## Volume per atom and band gap calculated for crystals of space group P1

We calculated the volume per atom and band gap of 9 crystals of space group P1 with r2SCAN in the unnamed code. The table gives the values. Unlike the other columns, the mean atomic mass did not come from the calculations. It followed directly from the formula. These calculations did not show whether all of these crystals can be made, and some of them exist only on paper.

<table>
<tr><th>crystal</th><th>mean atomic mass (u)</th><th>volume per atom (Å³)</th><th>band gap (eV)</th></tr>
<tr><td>Si3GeSeN4O</td><td>30.79</td><td>13.0</td><td>4.195</td></tr>
<tr><td>Y5In3O12</td><td>49.05</td><td>13.3</td><td>3.750</td></tr>
<tr><td>Al3Ga3As4P2</td><td>54.31</td><td>22.0</td><td>1.785</td></tr>
<tr><td>Si3SnSe7S</td><td>65.65</td><td>27.5</td><td>2.272</td></tr>
<tr><td>BeCu2GeTeSe3</td><td>71.66</td><td>21.5</td><td>0.382</td></tr>
<tr><td>HfTi3Se8</td><td>79.49</td><td>21.6</td><td>0.174</td></tr>
<tr><td>AlIn5SbAs3N2</td><td>81.30</td><td>23.3</td><td>0.000</td></tr>
<tr><td>AlAgSiTe3Se</td><td>89.24</td><td>29.6</td><td>1.726</td></tr>
<tr><td>MgGa2Te3Se</td><td>89.36</td><td>30.9</td><td>2.001</td></tr>
</table>

Across the table, the volume per atom was generally larger for crystals whose mean atomic mass was higher. BeCu2GeTeSe3 did not follow this tendency. Its mean atomic mass was higher than that of Al3Ga3As4P2 (71.66 u against 54.31 u), yet its volume per atom was smaller, at 21.5 Å³ against 22.0 Å³.